## Point defects in crystals that contain chromium, calculated maximum shift of a host atom and density of states near the Fermi level

Listed: maximum shift of a host atom and density of states near the Fermi level of 10 point defects in crystals that contain chromium. All values were calculated with r2SCAN in VASP 6.6.1.

```
crystal    crystal structure                                             defect  max. shift of a host atom (Å)  DOS within 0.4 eV of the Fermi level (states/eV per atom)
ZrCr2            cubic Laves                Zr-on-Cr antisite, cell of 24 atoms                          0.131                                                       0.85
Cr6InSi                 Pm-3                       In vacancy, cell of 31 atoms                          0.153                                                       0.76
Cr3B2                 P4/mbm                        B vacancy, cell of 29 atoms                          0.050                                                       0.72
Cr                       bcc                   H interstitial, cell of 33 atoms                          0.090                                                       0.71
Cr3Si                  Pm-3n                       Si vacancy, cell of 31 atoms                          0.060                                                       0.65
CrB                     Cmcm                   H interstitial, cell of 25 atoms                          0.085                                                       0.61
CrAl                  P4/nmm                   H interstitial, cell of 33 atoms                          0.084                                                       0.45
NbCr2MoN2               P4mm  Nb-on-Cr antisite (site 2 of 2), cell of 24 atoms                          0.076                                                       0.41
Ti3CrN4               P4/mmm                       Cr vacancy, cell of 31 atoms                          0.099                                                       0.34
CrO2                P4_2/mnm                   H interstitial, cell of 25 atoms                          0.240                                                       0.24
```

The maximum shift of a host atom is of no clear help in judging the density of states near the Fermi level for these crystals.